Computed mean nearest-neighbour distance and surface energy, films that contain cobalt

Calculations with CHGNet 0.3.0 in the chgnet package gave the mean nearest-neighbour distance and surface energy of the 10 films that contain cobalt in this table.

```
crystal        crystal structure   film  mean nearest-neighbour distance (Å)  surface energy (J/m²)
TiCo2Sn(110)             Heusler  8.5 Å                               2.4301                    0.6
CoSbS(100)                Pmn2_1  5.4 Å                               2.2309                    0.6
SrCo2As2(101)             I4/mmm  7.5 Å                               2.4787                    0.7
BaCo2As2(101)             I4/mmm  3.8 Å                               2.5161                    0.7
LiCoO2(11-20)               R-3m  4.3 Å                               1.8801                    0.8
CaCo2As2(101)             I4/mmm  7.4 Å                               2.4318                    0.8
CoNiAs2(001)                Pnnm  5.4 Å                               2.3350                    0.9
MnCoSi(100)                 Pnma  5.7 Å                               2.2893                    1.3
Fe3Co2(0001)                R-3m  8.2 Å                               2.3739                    1.6
Co2Si(001)                  Pnma  7.0 Å                               2.2983                    1.8
```

Sorting by surface energy does not sort the crystals by mean nearest-neighbour distance in any clear way.